Listed below are 10 crystals of space group C2/m with their bulk modulus, formation energy and Young's modulus, as obtained from MACE-MPA-0+D3(BJ) calculations in MACE.

| crystal | bulk modulus (GPa) | formation energy (eV/atom) | Young's modulus (GPa) |
|---|---|---|---|
| LuScO3 | 148.72 | -3.776 | 129 |
| ZrTiZn2O6 | 134.23 | -2.579 | 173 |
| SrCa3O4 | 108.59 | -3.159 | 183 |
| AlGaSe3 | 61.76 | -0.684 | 69 |
| ZrHf2S6 | 46.95 | -1.680 | 64 |
| ZrHf4S10 | 46.18 | -1.689 | 64 |
| SiSn3S8 | 43.58 | -0.562 | 62 |
| MgZnCl4 | 30.51 | -1.687 | 42 |
| Ga2S5 | 30.20 | -0.454 | 44 |
| Ga2Se5 | 21.86 | -0.416 | 28 |

Of all entries, Ga2Se5 has the highest formation energy, at -0.416 eV/atom, and LuScO3 the lowest, at -3.776 eV/atom. A tendency is seen for the formation energy to be lower where the bulk modulus is higher. One deviation is found for AlGaSe3 and ZrHf4S10. The bulk modulus is 61.76 GPa for AlGaSe3 and 46.18 GPa for ZrHf4S10, while the formation energy is -0.684 eV/atom and -1.689 eV/atom, so the formation energy of AlGaSe3 is higher despite its higher bulk modulus. When the table is divided into the 3 crystals that contain oxygen and the rest, mean values of the formation energy of -3.171 eV/atom and -1.025 eV/atom are found.